# Formation energy, density and maximum zone-centre phonon frequency without LO shift of crystals that contain aluminium from calculation

Below are 10 crystals that contain aluminium. For each one, UPET 0.3.1 calculations at the PET-OMat-S level give the formation energy, density and maximum zone-centre phonon frequency without LO shift shown.

| crystal | formation energy (eV/atom) | density (g/cm³) | max. phonon at Γ, no LO shift (cm⁻¹) |
|---|---|---|---|
| Al6GaSb7 (I-4m2) | −0.1454 | 4.257 | 330 |
| ScAlCdPt (F-43m) | −0.5394 | 8.735 | 263 |
| TiAl2Rh (Pmc2_1) | −0.6118 | 5.658 | 375 |
| Al4CoNi3 (P4/mmm) | −0.6328 | 5.959 | 365 |
| InAlN2 (Pmc2_1) | −0.6760 | 5.385 | 694 |
| Al6CoIr3 (P3m1) | −0.6962 | 8.629 | 399 |
| Ca2AlPd2 (Fdd2) | −0.7645 | 4.750 | 332 |
| Al6InN7 (R-3m) | −0.9857 | 4.913 | 785 |
| LuAlN2 (I4_1/amd) | −1.4115 | 8.486 | 629 |
| Y3Sc4AlN8 (Pmmm) | −1.6908 | 4.880 | 668 |

In general, a higher formation energy goes with a lower maximum zone-centre phonon frequency without LO shift in this table. Compare TiAl2Rh and Ca2AlPd2: the formation energy is −0.6118 eV/atom for TiAl2Rh and −0.7645 eV/atom for Ca2AlPd2, while the maximum zone-centre phonon frequency without LO shift is 375 cm⁻¹ and 332 cm⁻¹. So TiAl2Rh has the higher formation energy but a higher maximum zone-centre phonon frequency without LO shift. Of all entries, Al6InN7 shows the highest maximum zone-centre phonon frequency without LO shift (785 cm⁻¹) and ScAlCdPt the lowest (263 cm⁻¹).